Calculations with PBEsol in VASP gave the change in volume per atom and distance to the site's neighbours of 8 point defects in crystals that contain indium, which are collected in this table.

| crystal | crystal structure | defect | change in volume (%) | mean distance to neighbours (Å) |
|---|---|---|---|---|
| In4As3P | Amm2 | 12.5% Pb | 2.794 | 2.7346 |
| InAu2Bi | P-6m2 | 25% Ag | −1.411 | 2.8702 |
| In2Hg | I4/mmm | 10% Cd | −1.507 | 3.2384 |
| CrInO3 | R3c | Ni-doped, cell of 40 atoms | −0.344 | 2.0604 |
| GaInAsP | Cm | 11.1% Se | 0.859 | 2.6688 |
| Sc2Al2InN5 | R-3m | 25% Mg | −0.751 | 2.2208 |
| Sc2Al3In2N7 | R3m | 16.7% Si | −1.797 | 1.9746 |
| Ga3InO6 | R3 | 8.33% Zn | 0.204 | 2.0704 |

The change in volume per atom ranged from −1.797 % for Sc2Al3In2N7 with 16.7% Si to 2.794 % for In4As3P with 12.5% Pb. The changes in volume per atom did not follow the distances to the site's neighbours in any clear way.